Here are 7 crystals that contain gold with their maximum zone-centre phonon frequency without LO shift and density. None of these numbers were measured. They come from PBE+D3(BJ) calculations run in VASP.

| crystal | structure | max. phonon at Γ, no LO shift (cm⁻¹) | density (g/cm³) |
|---|---|---|---|
| AlAu2 | I4/mmm | 207.31 | 14.419 |
| ScAuBr4 | C2/m | 261.95 | 5.305 |
| InAuBr4 | C2/m | 181.34 | 5.941 |
| Li2AuBi | F-43m | 292.78 | 9.420 |
| Li2AuSn | F-43m | 353.48 | 8.307 |
| Cu3Au | Cu3Au type | 231.92 | 12.502 |
| AuBr | I4_1/amd | 236.99 | 8.214 |

There is no obvious pattern between the density and the maximum zone-centre phonon frequency without LO shift in these data. Li2AuSn and AuBr have nearly the same density, 8.307 g/cm³ and 8.214 g/cm³. Their maximum zone-centre phonon frequency without LO shift differs clearly, though: 353.48 cm⁻¹ against 236.99 cm⁻¹.